For 10 point defects in crystals that contain sodium, the maximum shift of a host atom and defect formation energy were calculated with PET-OMat-S, using UPET 0.3.1. The results are given in the table below.

```
crystal,crystal structure,defect,max. shift of a host atom (Å),defect formation energy (eV)
Na2BrF,R-3m,"Na interstitial, cell of 53 atoms",1.688,0.453
RbNaH2O2,Pm,"Na-on-Rb antisite, cell of 48 atoms",1.181,0.026
NaGa4,I4/mmm,"B interstitial, cell of 26 atoms",0.545,2.251
Na2BrCl,R-3m,"Na interstitial, cell of 29 atoms",0.484,1.596
Na2SO4,Fddd,"Na interstitial, cell of 43 atoms",0.435,0.116
Na2MnCoAs2,P-4m2,"Na interstitial, cell of 25 atoms",0.351,1.639
NaGaSe2,I4/mcm,"Ga vacancy, cell of 31 atoms",0.308,4.130
NaNO3,R-3c,"Na vacancy, cell of 39 atoms",0.181,3.953
NaAg2,cubic Laves,"Na vacancy, cell of 23 atoms",0.177,0.604
NaCl,rock salt,"Na vacancy, cell of 53 atoms",0.108,-1.157
```

In this set of crystals, the defect formation energy does not follow the maximum shift of a host atom in any recognizable way. Of all crystals listed, the Na interstitial in Na2BrF has the largest maximum shift of a host atom (1.688 Å), while the Na vacancy in NaCl has the smallest (0.108 Å). The defect energies are for neutral defects, with atoms exchanged with the pure elements.